Below are minimum optical phonon frequency, density and maximum zone-centre phonon frequency without LO shift of 14 crystals of space group P4/mmm that contain molybdenum. They come from PBEsol calculations run in the unnamed code.

```
crystal    min. optical phonon at Γ (cm⁻¹)  density (g/cm³)  max. phonon at Γ, no LO shift (cm⁻¹)
PtMo                                   137           16.220                                189.38
AgMo                                   126           10.770                                211.64
RuMo                                   160           11.405                                213.87
Ta3WMo2                                 71           15.518                                231.89
CoMo                                   182           10.290                                236.80
CuMo                                   166            9.926                                257.55
Ta4WMo5                                 49           14.261                                257.58
NbCu6Mo                                 28            9.340                                260.39
TiNb2Mo3                                64            9.040                                275.23
TiAl5WMo                               115            6.303                                351.07
Al5Mo3                                  95            5.869                                368.78
TiAl6Mo                                150            4.209                                374.56
Al6WMo                                 111            6.161                                382.60
HfNbMo2N4                             -225           10.335                                603.31
```

Of all entries, HfNbMo2N4 has the highest maximum zone-centre phonon frequency without LO shift (603.31 cm⁻¹). PtMo has the lowest (189.38 cm⁻¹). Sorting by the maximum zone-centre phonon frequency without LO shift roughly sorts the crystals by the density in reverse. The tendency does not hold for HfNbMo2N4 and TiNb2Mo3. HfNbMo2N4 has a higher maximum zone-centre phonon frequency without LO shift (603.31 cm⁻¹ vs. 275.23 cm⁻¹). Its density is nonetheless higher (10.335 g/cm³ vs. 9.040 g/cm³). With a maximum zone-centre phonon frequency without LO shift of 257.58 cm⁻¹, Ta4WMo5 nearly matches NbCu6Mo at 260.39 cm⁻¹. The density is 14.261 g/cm³ for Ta4WMo5 but 9.340 g/cm³ for NbCu6Mo.

Negative frequencies in the phonon table stand for imaginary frequencies. An imaginary frequency means the structure is not stable in this form.